**Densities of states near the Fermi level for crystals of space group P-3m1: calculated values**

Here we have 9 crystals of space group P-3m1. Their densities of states near the Fermi level were computed with WC, using FLEUR. For the structures, we relied on a prior relaxation with PBE. The formula alone gives the mean atomic mass, so that column does not depend on the calculations.

```
crystal   mean atomic mass (u)  DOS within 0.2 eV of the Fermi level (states/eV per atom)
Al3RhRu2                 64.33                                                       0.53
Al3Pt2                   94.22                                                       0.18
NbMoN2                   54.22                                                       0.40
Co2NiSi6                 38.34                                                       0.23
FeNi5                    58.22                                                       1.39
Al3Co2Ni                 42.92                                                       0.55
Al3CoRu2                 57.00                                                       0.70
CoNi2Si6                 38.31                                                       0.20
Ni3IrSi2                 70.74                                                       0.41
```

The highest density of states near the Fermi level in the table belongs to FeNi5 (1.39 states/eV per atom), the lowest to Al3Pt2 (0.18 states/eV per atom). The mean atomic mass and the density of states near the Fermi level appear to vary independently across this table. Averaged over the 3 crystals that contain silicon, the density of states near the Fermi level is 0.28 states/eV per atom, compared with 0.62 states/eV per atom for the rest.